Calculated electron affinity and band gap for 16 films that contain gallium are tabulated here. Method: vdW-DF-cx, program: SIESTA 5.4.2. Relaxation was done separately, with PBEsol, ahead of these calculations.

| crystal | crystal structure | film | electron affinity (eV) | band gap (eV) |
|---|---|---|---|---|
| Ga2PN(11-20) | R3m | 3.5 Å | 3.1 | 2.45 |
| CsGaSe3(010) | P2_1/c | 6.4 Å | 2.0 | 2.14 |
| Ga3AsPN(010) | Cm | 3.7 Å | 3.5 | 2.06 |
| GaInS3(10-10) | R32 | 5.5 Å | 4.3 | 1.97 |
| GaN(10-10) | wurtzite | 8.3 Å | 4.0 | 1.69 |
| Al2Ga3SbAs4(11-20) | R3m | 4.1 Å | 3.5 | 1.67 |
| GaBSbN(11-20) | P3m1 | 3.4 Å | 3.1 | 1.51 |
| Ga3AsP2(100) | Cmc2_1 | 11.6 Å | 3.8 | 1.39 |
| GaAgTeSe(010) | Cc | 12.9 Å | 4.0 | 1.22 |
| Ga2BiAs(11-20) | R3m | 4.2 Å | 3.5 | 1.16 |
| GaInSbAs(11-20) | P3m1 | 8.6 Å | 3.7 | 1.16 |
| GaInSb2(11-20) | R3m | 4.5 Å | 3.6 | 1.12 |
| Al2GaInP4(010) | Cm | 9.8 Å | 4.4 | 0.99 |
| GaIn3As4(010) | Cm | 10.6 Å | 4.0 | 0.84 |
| Ga4SbAs3(010) | Cm | 6.1 Å | 4.4 | 0.71 |
| AlGa4P5(11-20) | R3m | 5.8 Å | 5.0 | 0.36 |

In most cases a larger electron affinity comes with a smaller band gap. Not every pair follows this. For GaInS3(10-10) the electron affinity is 4.3 eV, for Ga2BiAs(11-20) it is 3.5 eV, yet the band gap of GaInS3(10-10), at 1.97 eV, is larger than the 1.16 eV of Ga2BiAs(11-20). Of the entries, 4 contain nitrogen. Their band gap averages 1.93 eV, that of the others 1.23 eV.